We calculated the defect formation energy, maximum shift of a host atom and outward shift of the neighbours of 12 point defects in crystals that contain silver with MACE-MPA-0, using MACE, and collect the results in the table below.

| crystal | crystal structure | defect | defect formation energy (eV) | max. shift of a host atom (Å) | mean outward shift of neighbours (Å) |
|---|---|---|---|---|---|
| ZnAg3 | P6_3/mmc | Zn-on-Ag antisite, cell of 24 atoms | 0.1 | 0.08 | -0.02 |
| SrAg2Ge2 | I4/mmm | Ag-on-Sr antisite, cell of 25 atoms | 3.2 | 0.11 | -0.02 |
| Ag3Sn | Pmmn | Sn-on-Ag antisite (site 1 of 2), cell of 32 atoms | 0.5 | 0.10 | 0.06 |
| AgSbTe2 | R-3m | Te vacancy, cell of 27 atoms | 1.3 | 0.27 | 0.03 |
| CoAgAs4 | P2_1/c | Ag vacancy, cell of 23 atoms | 0.0 | 1.17 | -0.05 |
| LiAg2 | CdI2 type | Ag vacancy, cell of 26 atoms | 0.7 | 0.04 | -0.03 |
| Mg2AgPt | P4/mmm | Pt vacancy, cell of 31 atoms | 1.8 | 0.06 | -0.02 |
| Al2CoAg | P4/mmm | Al vacancy, cell of 31 atoms | 1.6 | 0.17 | 0.06 |
| FeAgAs | P4/nmm | As-on-Fe antisite, cell of 24 atoms | 2.1 | 0.26 | 0.26 |
| AgO | P4_2/mmc | Ag vacancy, cell of 31 atoms | 0.6 | 0.18 | 0.18 |
| AgInTe2 | P-4m2 | Te vacancy, cell of 31 atoms | 1.9 | 0.73 | -0.10 |
| Li4CuAgBi2 | R3m | Ag-on-Cu antisite, cell of 32 atoms | -0.3 | 0.10 | 0.08 |

The outward shift of the neighbours ranges from -0.10 Å for the Te vacancy in AgInTe2 to 0.26 Å for the As-on-Fe antisite in FeAgAs. The defect formation energy does not follow the outward shift of the neighbours in any clear way across the table.

The defects are neutral, and their energies refer to atoms exchanged with the pure elements.